Crystals of space group Im-3m and their formation energy and volume per atom

For 11 crystals of space group Im-3m I have computed the formation energy and volume per atom with SevenNet-0, using SevenNet. The results are collected in the table below. I have included the mean atomic mass for reference. It is taken from the formula, not computed.

| crystal | formation energy (eV/atom) | mean atomic mass (u) | volume per atom (Å³) |
|---|---|---|---|
| In4Pt | -0.218 | 130.87 | 25.740 |
| WMo7 | -0.010 | 106.94 | 15.964 |
| Pt3Si7 | -0.230 | 78.18 | 15.823 |
| Ba4HfSn3O12 | -2.540 | 63.80 | 14.719 |
| MnZn4 | 0.139 | 63.29 | 17.314 |
| Ba4ZrSn3O12 | -2.506 | 59.43 | 14.858 |
| Ba4TiSn3O12 | -2.456 | 57.27 | 14.276 |
| MnAl3Ni4 | -0.489 | 46.33 | 12.105 |
| Ti3NbAl12 | -0.469 | 35.02 | 15.783 |
| Rb3NaMg4F12 | -3.211 | 30.23 | 13.650 |
| RbNa3Mg4F12 | -3.184 | 23.98 | 12.799 |

Of the crystals in the table, In4Pt has the largest volume per atom, 25.740 Å³, and MnAl3Ni4 the smallest, 12.105 Å³. On the whole, crystals with a higher formation energy also have a larger volume per atom, although the rule is not without exceptions.

I note an exception in MnAl3Ni4 and Ba4HfSn3O12. Although MnAl3Ni4 has a higher formation energy (-0.489 eV/atom) than Ba4HfSn3O12 (-2.540 eV/atom), its volume per atom of 12.105 Å³ is smaller than the 14.719 Å³ found for Ba4HfSn3O12. The series Ba4TiSn3O12 14.276 Å³, Ba4ZrSn3O12 14.858 Å³, Ba4HfSn3O12 14.719 Å³, in which only one element changes down a group, shows no consistent rise or fall in the volume per atom.